The change in volume per atom and distance to the site's neighbours of 7 zinc-doped crystals follow. They were calculated with MACE, using MACE-MPA-0.

```
crystal      crystal structure                      defect  change in volume (%)  mean distance to neighbours (Å)
Li2ZrTeO6                   R3  Zn-doped, cell of 40 atoms                   1.0                             2.02
In2CuO4                 spinel  Zn-doped, cell of 28 atoms                  −2.6                             2.15
Sc2GaN3                 I4/mmm  Zn-doped, cell of 30 atoms                   1.4                             2.34
AlGa2AsP2                I-4m2  Zn-doped, cell of 30 atoms                   0.1                             2.42
Ni2B                    I4/mcm  Zn-doped, cell of 24 atoms                   1.4                             2.51
Ga2In2SbAs3                 Pm  Zn-doped, cell of 32 atoms                  −1.6                             2.55
FeIr4                     I4/m  Zn-doped, cell of 30 atoms                   0.3                             2.73
```

In this table the distance to the site's neighbours and the change in volume per atom show no clear relation.